Calculated distance to the site's neighbours and change in volume per atom of oxygen-doped crystals

The table below holds the distance to the site's neighbours and change in volume per atom of 11 oxygen-doped crystals. All values were calculated with SevenNet-l3i5 in SevenNet.

| crystal | crystal structure | defect | mean distance to neighbours (Å) | change in volume (%) |
|---|---|---|---|---|
| ThSiS | I4/mmm | O-doped, cell of 30 atoms | 2.80 | -1.70 |
| GaInP2 | R-3m | O-doped, cell of 28 atoms | 2.75 | 4.13 |
| YSc2N3 | Cmcm | O-doped, cell of 24 atoms | 2.37 | 0.01 |
| Sc3In2N5 | C2/m | O-doped, cell of 30 atoms | 2.35 | 0.06 |
| ZrN | rock salt | O-doped, cell of 32 atoms | 2.35 | 0.04 |
| ScZr3N4 | Pm-3m | O-doped, cell of 32 atoms | 2.34 | 0.06 |
| ZrHfN2 | P4/mmm | O-doped, +1% biaxial strain in the (001) plane, cell of 32 atoms | 2.29 | 0.01 |
| TiC | rock salt | O-doped, cell of 32 atoms | 2.21 | -0.54 |
| ScAlN2 | P3m1 | O-doped, cell of 36 atoms | 2.10 | 0.24 |
| CaGaN | P4/nmm | O-doped, cell of 24 atoms | 1.95 | -0.02 |
| MgB2 | P6/mmm | O-doped, cell of 24 atoms | 1.84 | 4.02 |

No evident pattern links the distance to the site's neighbours to the change in volume per atom among these crystals.